For 8 crystals of space group P6_3, the net spin moment per atom and volume per atom were calculated with PBE+U in VASP and collected in the table below. The mean atomic mass listed for each crystal followed from its formula and was not computed.

| crystal | net moment per atom (μB) | volume per atom (Å³) | mean atomic mass (u) |
|---|---|---|---|
| Cr3BTeO9 | 0.6 | 10.34 | 31 |
| Mn3NiSiO7 | 1.2 | 11.06 | 30 |
| Mn3CrSiO7 | 1.4 | 11.64 | 30 |
| CsFeGeO4 | 0.0 | 18.91 | 46 |
| Gd3CuSiS7 | 1.8 | 20.79 | 66 |
| Gd3CuGeS7 | 1.8 | 21.13 | 69 |
| Gd3AlCdS7 | 1.8 | 22.01 | 70 |
| Gd3CuSnS7 | 1.8 | 22.12 | 73 |

The table showed a tendency for crystals of larger volume per atom to have a larger net spin moment per atom. The tendency did not hold for CsFeGeO4 and Mn3NiSiO7. With a larger volume per atom (18.91 Å³ against 11.06 Å³), CsFeGeO4 nevertheless had the smaller net spin moment per atom of the two (0.0 μB against 1.2 μB). Taken separately, the 4 crystals that contain sulfur averaged 1.8 μB in net spin moment per atom, while the others averaged 0.8 μB.